# Table of band gap and mean nearest-neighbour distance for crystals of 5 elements

For 8 crystals of 5 elements, the band gap and mean nearest-neighbour distance were computed with PBEsol, using Quantum ESPRESSO 7.5. The results are given in the table.

```
crystal,band gap (eV),mean nearest-neighbour distance (Å)
Cs2AlInBr4Cl2 (I4/mmm),2.0,2.7703
SrAgCO3F (P-6m2),1.8,1.7901
Ba2SrTi4PbO12 (I4/mmm),1.9,2.1246
ZrTi2VSi2Ge2 (Pmm2),0.0,2.5606
CsPbHCO3 (P-6m2),1.1,1.8593
ZrHf2TiWN5 (Imm2),0.0,2.1775
SrHfNbPbO6 (F-43m),0.0,2.1851
BaMgZrTiO6 (F-43m),1.5,2.1367
```

The mean band gap is 0.5 eV for the 3 crystals that contain zirconium and 1.4 eV for all others. The mean nearest-neighbour distance and the band gap do not appear to be related in any clear way for these crystals.